For 16 crystals that contain zinc, the volume per atom, effective hole mass and density below were computed with r2SCAN using GPAW 26.7.0.

| crystal | structure | volume per atom (Å³) | hole mass (mₑ) | density (g/cm³) |
|---|---|---|---|---|
| ZnCd2Te2Se | Imm2 | 30.5 | 0.217 | 5.66 |
| ZnHgS2 | P3m1 | 22.6 | 0.310 | 6.06 |
| Na6ZnS4 | P6_3mc | 21.4 | 0.815 | 2.34 |
| Zn3SeS2 | I-4m2 | 20.4 | 0.384 | 4.60 |
| ZnIn2S4 | P-42m | 24.0 | 0.490 | 4.19 |
| Zn3CdO4 | Amm2 | 13.4 | 0.413 | 5.78 |
| Mg2ZnCdS4 | Cm | 22.4 | 0.533 | 3.28 |
| Zn2Hg2SeS3 | P3m1 | 23.4 | 0.255 | 6.26 |
| ZnAg2SiS4 | I-42m | 20.8 | 1.097 | 4.37 |
| ZnCd2Se3 | I-4m2 | 26.6 | 0.246 | 5.48 |
| MgZnCd2O4 | Pm | 13.9 | 0.598 | 5.66 |
| ZnCd3Te2SeS | Pm | 29.2 | 0.199 | 5.46 |
| Zn5CdS6 | P3m1 | 20.3 | 0.621 | 4.30 |
| ZnCuAgGeS4 | I-4 | 20.0 | 0.375 | 4.54 |
| CdZnS2 | P-4m2 | 22.2 | 0.375 | 4.52 |
| ZnCd2HgTe4 | P3m1 | 33.4 | 0.174 | 6.22 |

In most pairs of crystals, the one with the larger volume per atom has the smaller effective hole mass. Compare Na6ZnS4 and Zn3CdO4: the volume per atom is 21.4 Å³ against 13.4 Å³, so larger for Na6ZnS4, but the effective hole mass of Na6ZnS4, 0.815 mₑ, is larger than the 0.413 mₑ of Zn3CdO4. Averaged over the 3 crystals that contain tellurium, the effective hole mass is 0.197 mₑ, against 0.501 mₑ for the remainder. ZnAg2SiS4 has the largest effective hole mass in the table, 1.097 mₑ, and ZnCd2HgTe4 the smallest, 0.174 mₑ. Zn3SeS2 and ZnAg2SiS4 have nearly the same volume per atom (20.4 Å³, 20.8 Å³) but clearly different effective hole masses (0.384 mₑ, 1.097 mₑ).